Volume per atom and density of crystals of space group Pm-3n

In the following table, 8 crystals of space group Pm-3n are compared by their volume per atom and density. These values come from calculations with PBE in VASP 6.6.1. It should be said that the mean atomic mass is taken from the formula and not from the calculations.

| crystal | mean atomic mass (u) | volume per atom (Å³) | density (g/cm³) |
|---|---|---|---|
| ZnCu3 | 64.0 | 12.8 | 8.3 |
| HfO3 | 56.6 | 8.7 | 10.8 |
| Ca3As | 48.8 | 30.3 | 2.7 |
| Zn3O | 53.0 | 13.7 | 6.4 |
| V3Si | 45.2 | 13.0 | 5.8 |
| Ge | 72.6 | 20.0 | 6.0 |
| Mo3H | 72.2 | 13.6 | 8.8 |
| Cu | 63.5 | 12.3 | 8.6 |

In most cases, a crystal with a larger volume per atom has a lower density. Zn3O departs from this tendency: its volume per atom is larger than that of V3Si (13.7 Å³ against 13.0 Å³), yet its density is higher (6.4 g/cm³ against 5.8 g/cm³). The atoms of Zn3O have a mean mass of 53.0 u, while those of V3Si have 45.2 u. Since density is the mean atomic mass over the volume per atom, the heavier atoms make Zn3O denser than V3Si, even though they take up more room. Of the crystals in the table, Ca3As has the largest volume per atom, at 30.3 Å³, and HfO3 has the smallest volume per atom, at 8.7 Å³.